## The mean nearest-neighbour distance and surface energy of films with (11-20) faces

Calculations with PET-MAD-S 1.6, performed in UPET, provide the mean nearest-neighbour distance and surface energy of 12 films with (11-20) faces, which are shown in the table.

\begin{tabular}{lrrrr}
\hline
crystal & crystal structure & film & mean nearest-neighbour distance (Å) & surface energy (J/m²) \\
\hline
AlAg(11-20) & R-3m & 10.4 Å & 2.7433 & 1.062 \\
In4AsP3(11-20) & P3m1 & 10.5 Å & 2.5432 & 0.601 \\
Zr2SnC(11-20) & P6\_3/mmc & 5.1 Å & 2.4031 & 2.040 \\
Sr2NF(11-20) & R-3m & 3.8 Å & 2.3446 & 0.803 \\
Al2CS(11-20) & R3m & 10.2 Å & 1.9778 & 1.120 \\
Ga3Sb2As(11-20) & P3m1 & 4.2 Å & 2.5166 & 0.472 \\
RhF3(11-20) & R-3c & 7.3 Å & 1.9405 & 1.374 \\
AlInAsP(11-20) & R3m & 10.2 Å & 2.4312 & 0.709 \\
Hg5Te2Se2S(11-20) & R3m & 9.0 Å & 2.6203 & 0.155 \\
SrLa(11-20) & WC type & 5.8 Å & 3.7057 & 0.567 \\
SnPbTeSe(11-20) & R3m & 4.4 Å & 2.8317 & 0.191 \\
CuScO2(11-20) & P6\_3/mmc & 4.9 Å & 1.8739 & 1.380 \\
\hline
\end{tabular}

The values of mean nearest-neighbour distance span the interval between CuScO2(11-20), at 1.8739 Å, and SrLa(11-20), at 3.7057 Å. Crystals with a larger mean nearest-neighbour distance tend to have a lower surface energy, although the relation is not strict. Not every pair follows this rule. With 2.7433 Å against 2.5166 Å, AlAg(11-20) has a larger mean nearest-neighbour distance than Ga3Sb2As(11-20), but its surface energy is higher: 1.062 J/m² compared with 0.472 J/m². SrLa(11-20) also departs from the tendency. Its mean nearest-neighbour distance of 3.7057 Å is larger than the 2.6203 Å of Hg5Te2Se2S(11-20), yet its surface energy, 0.567 J/m², is higher than that of Hg5Te2Se2S(11-20), which is 0.155 J/m². Little separates Zr2SnC(11-20) and AlInAsP(11-20) in mean nearest-neighbour distance (2.4031 Å and 2.4312 Å), but their surface energy clearly differs, at 2.040 J/m² and 0.709 J/m² respectively.